For 11 crystals that contain lanthanum, the mean nearest-neighbour distance, density and formation energy were calculated with MACE-MPA-0+D3(BJ) in MACE and collected in the table below.

| crystal | mean nearest-neighbour distance (Å) | density (g/cm³) | formation energy (eV/atom) |
|---|---|---|---|
| La3NbO7 (Cmcm) | 2.168 | 6.30 | -3.509 |
| LaTaO4 (P2/c) | 2.011 | 7.70 | -3.475 |
| LaTaO4 (Cmc2_1) | 2.032 | 7.72 | -3.470 |
| LaScTa2O8 (Cm) | 1.991 | 6.92 | -3.358 |
| LaTiO3 (P-3m1) | 2.151 | 6.02 | -3.122 |
| La3ReO8 (Cmcm) | 2.087 | 7.18 | -3.077 |
| LaAlO3 (P3m1) | 2.035 | 5.44 | -2.980 |
| Ba2LaSbO6 (R-3) | 2.206 | 6.44 | -2.882 |
| Li2LaAlO4 (C2/m) | 1.916 | 4.10 | -2.665 |
| KLaC2O6 (Cm) | 1.550 | 3.57 | -2.350 |
| K2LaYTe4 (C2/m) | 3.202 | 4.69 | -1.449 |

A higher density tended to go with a lower formation energy in this table. La3ReO8 and La3NbO7 did not fit this. The density of La3ReO8 was higher (7.18 g/cm³ against 6.30 g/cm³), but its formation energy, -3.077 eV/atom, was higher than the -3.509 eV/atom of La3NbO7. Of all entries, K2LaYTe4 had the highest formation energy, at -1.449 eV/atom, and La3NbO7 the lowest, at -3.509 eV/atom.